### Bulk modulus, effective electron mass, formation energy and Debye temperature of crystals that contain magnesium

Below are the bulk modulus, effective electron mass, formation energy and Debye temperature for 9 crystals that contain magnesium. All values were calculated with PBEsol using VASP 6.6.1.

```
crystal             bulk modulus (GPa)  electron mass (mₑ)  formation energy (eV/atom)  elastic Debye temperature (K)
Mg2Cd2HgTe5 (R3m)                   39                 0.1                     -0.5046                         159.58
MgCd3SeS3 (R3m)                     58                 0.1                     -0.7886                         223.04
LuMgNO (P4/mmm)                    167                 0.2                     -2.2604                         579.55
NaMg2AlSe4 (I-42m)                  39                 0.2                     -1.0941                         210.14
MgBeSe2 (P3m1)                      58                 0.2                     -0.9054                         300.09
Mg7ZnSe8 (Cmmm)                     67                 0.3                     -1.1492                         376.33
Mg2SiPbP4 (I-4)                     63                 0.3                     -0.2421                         316.07
MgHf2O5 (Cmcm)                     161                 0.5                     -3.4273                         426.47
MgZnMo2O8 (P2)                     145                 1.4                     -2.1380                         435.88
```

In most cases, a crystal with a higher Debye temperature also has a higher bulk modulus. MgZnMo2O8 goes against this tendency. Its Debye temperature is higher than that of MgHf2O5 (435.88 K against 426.47 K), yet its bulk modulus, 145 GPa, is lower than the 161 GPa of MgHf2O5. Looking at the Debye temperature column, the highest value belongs to LuMgNO (579.55 K) and the lowest to Mg2Cd2HgTe5 (159.58 K).

Some of the crystals here exist only on paper, and calculations such as these do not reveal which of them can be made.